Lattice parameter c, formation energy and volume per atom computed for a set of crystals with the rutile structure

Each of the 12 crystals with the rutile structure in the table was calculated with MACE-MPA-0 in MACE 0.3.16, and the table gives the resulting lattice parameter c, formation energy and volume per atom.

| crystal | c (Å) | formation energy (eV/atom) | volume per atom (Å³) |
|---|---|---|---|
| RhO2 | 3.1230 | -0.94 | 10.93 |
| ZrO2 | 3.2951 | -3.48 | 13.33 |
| Hf2C | 3.3144 | -0.67 | 16.34 |
| SbO2 | 3.3809 | -1.40 | 13.90 |
| PbO2 | 3.4248 | -1.00 | 14.87 |
| TiSe2 | 3.5727 | -0.97 | 23.36 |
| OsS2 | 3.6570 | -0.13 | 17.29 |
| RuS2 | 3.6753 | -0.26 | 17.49 |
| IrS2 | 3.7500 | -0.20 | 17.70 |
| OsSe2 | 3.8734 | 0.03 | 20.64 |
| RuSe2 | 3.8856 | -0.16 | 20.62 |
| IrSe2 | 3.9141 | -0.08 | 21.29 |

On the whole, formation energy and lattice parameter c rise together in this table: where the formation energy is higher, the lattice parameter c is mostly larger too. A departure from this pattern is seen for RhO2 and SbO2. Their formation energies are -0.94 eV/atom and -1.40 eV/atom, so RhO2 has the higher formation energy, but the lattice parameters c are 3.1230 Å and 3.3809 Å, so the lattice parameter c of RhO2 is smaller. Likewise, Hf2C has the higher formation energy when set against PbO2, at -0.67 eV/atom versus -1.00 eV/atom, while its lattice parameter c, at 3.3144 Å, is smaller than the 3.4248 Å of PbO2. In formation energy, the table spans from ZrO2, at -3.48 eV/atom, up to OsSe2, at 0.03 eV/atom.